This table holds volume per atom and elastic constant C44 of 8 crystals that contain tin, each computed with GFN1-xTB using tblite 0.8.0.

| crystal | structure | volume per atom (Å³) | C44 (GPa) |
|---|---|---|---|
| GeSnC12 | R3m | 7.50 | 94.67 |
| Si7Sn | P-4m2 | 23.04 | 44.80 |
| SiSn | P6_3/mmc | 27.23 | 20.85 |
| Si2Ge5Sn3 | R3m | 26.01 | 22.42 |
| Si2Sn | I4_1/amd | 25.01 | 37.33 |
| Si5Sn3 | R3m | 25.77 | 22.36 |
| Ge5Sn2C | R3m | 22.63 | 23.26 |
| Si3Ge2Sn | P3m1 | 24.11 | 24.80 |

The elastic constant C44 is highest for GeSnC12 and lowest for SiSn, at 94.67 GPa and 20.85 GPa. In most cases a larger volume per atom comes with a lower elastic constant C44. Si2Sn and Ge5Sn2C run against this: Si2Sn has the larger volume per atom (25.01 Å³ against 22.63 Å³), yet its elastic constant C44 is higher, 37.33 GPa against 23.26 GPa.